The 8 crystals that contain phosphorus in this table are compared by minimum direct gap and formation energy. The calculations used PBE+D3(BJ) and were run in GPAW. The mean atomic mass follows from the formula of each crystal and therefore does not depend on the calculations.

```json
[
  {"crystal": "B4PN3 (Pmm2)", "minimum direct gap (eV)": 1.16, "formation energy (eV/atom)": -0.486, "mean atomic mass (u)": 14.53},
  {"crystal": "AlBP2 (Amm2)", "minimum direct gap (eV)": 1.01, "formation energy (eV/atom)": 0.208, "mean atomic mass (u)": 24.93},
  {"crystal": "As4P3Cl3 (Pc)", "minimum direct gap (eV)": 0.73, "formation energy (eV/atom)": -0.114, "mean atomic mass (u)": 49.90},
  {"crystal": "Rb5PCl2 (P4/mmm)", "minimum direct gap (eV)": 0.53, "formation energy (eV/atom)": -1.005, "mean atomic mass (u)": 66.15},
  {"crystal": "Na5PH2 (P4/mmm)", "minimum direct gap (eV)": 0.49, "formation energy (eV/atom)": -0.194, "mean atomic mass (u)": 18.49},
  {"crystal": "Rb5PH2 (P4/mmm)", "minimum direct gap (eV)": 0.44, "formation energy (eV/atom)": -0.124, "mean atomic mass (u)": 57.54},
  {"crystal": "As4P3Br3 (Cm)", "minimum direct gap (eV)": 0.39, "formation energy (eV/atom)": -0.114, "mean atomic mass (u)": 63.23},
  {"crystal": "Ta2PdP3F3 (Cm)", "minimum direct gap (eV)": 0.32, "formation energy (eV/atom)": -1.123, "mean atomic mass (u)": 68.69}
]
```

With some exceptions, the crystals with larger minimum direct gaps are those with lower mean atomic masses. Compare As4P3Cl3 (minimum direct gap 0.73 eV, mean atomic mass 49.90 u) with Na5PH2 (minimum direct gap 0.49 eV, mean atomic mass 18.49 u). The minimum direct gap is larger for As4P3Cl3, but the mean atomic mass is higher, contrary to the tendency. B4PN3 has the largest minimum direct gap in the table (1.16 eV). The smallest minimum direct gap is found for Ta2PdP3F3 (0.32 eV).